## Calculated distance to the site's neighbours and maximum gap near the Fermi level for point defects in crystals that contain silicon

Below are distance to the site's neighbours and maximum gap near the Fermi level for 10 point defects in crystals that contain silicon. All values come from PBE+D3(BJ) calculations run in CP2K.

| crystal | crystal structure | defect | mean distance to neighbours (Å) | max. gap near the Fermi level (eV) |
|---|---|---|---|---|
| SiGe | P3m1 | Sn-doped, cell of 36 atoms | 2.55 | 0.3 |
| In2Si2O7 | C2/m | 14.3% N | 1.68 | 0.9 |
| Si4GeC5 | Imm2 | 12.5% B | 1.73 | 1.3 |
| SiSnC2 | P3m1 | Sb-doped, cell of 32 atoms | 2.10 | 1.4 |
| SnSiO4 | Cmmm | 25% Ga | 2.01 | 1.7 |
| SiC | R3m | 6.67% Al | 1.98 | 2.0 |
| SiGeN2O | Cm | S-doped, cell of 30 atoms | 2.27 | 2.3 |
| Si2Ge3SnN8 | Pm | 11.1% Al | 1.89 | 2.3 |
| SiO2 | rutile | 12.5% N, +1% biaxial strain in the (001) plane | 1.82 | 3.2 |
| Si3N4 | P6_3/m | S-doped, cell of 42 atoms | 2.12 | 3.6 |

Maximum gap near the Fermi level and distance to the site's neighbours do not appear to be linked in any clear way here. Averaged over the 3 crystals that contain nitrogen, the maximum gap near the Fermi level is 2.7 eV. For the remaining crystals it is 1.5 eV. S-doped Si3N4 and Sn-doped SiGe mark the two ends of the range in maximum gap near the Fermi level, with 3.6 eV and 0.3 eV.